Each of the 9 films that contain aluminium below appears with its minimum direct gap and ionisation energy, computed with HSE06 in VASP. With LDA, the crystal structures had been relaxed prior to the calculations reported here.

```
crystal           crystal structure    film  minimum direct gap (eV)  ionisation energy (eV)
AlBAs2(11-20)                   R3m   9.1 Å                      1.5                    5.32
Al3GaAsP3(11-20)                R3m   3.9 Å                      3.0                    6.31
AlP(110)                zinc blende   3.8 Å                      3.3                    6.56
AlAs(10-10)                wurtzite  10.3 Å                      2.4                    5.79
Al5InSb6(10-10)                P31m  19.6 Å                      1.7                    5.16
NbAlO4(010)                    Cmmm   9.7 Å                      2.9                    8.12
Al2PN(11-20)                   P3m1   6.9 Å                      2.5                    5.74
Al3BAs4(11-20)                  R3m   7.7 Å                      1.7                    5.58
Al2SbAs(11-20)                  R3m  18.7 Å                      1.7                    5.27
```

Crystals with a higher ionisation energy mostly have a larger minimum direct gap as well. For AlBAs2(11-20) and Al5InSb6(10-10), the tendency is reversed. Although AlBAs2(11-20) has the higher ionisation energy (5.32 eV against 5.16 eV), its minimum direct gap of 1.5 eV is smaller than that of Al5InSb6(10-10), 1.7 eV. For minimum direct gap, the extremes are AlP(110) with 3.3 eV and AlBAs2(11-20) with 1.5 eV.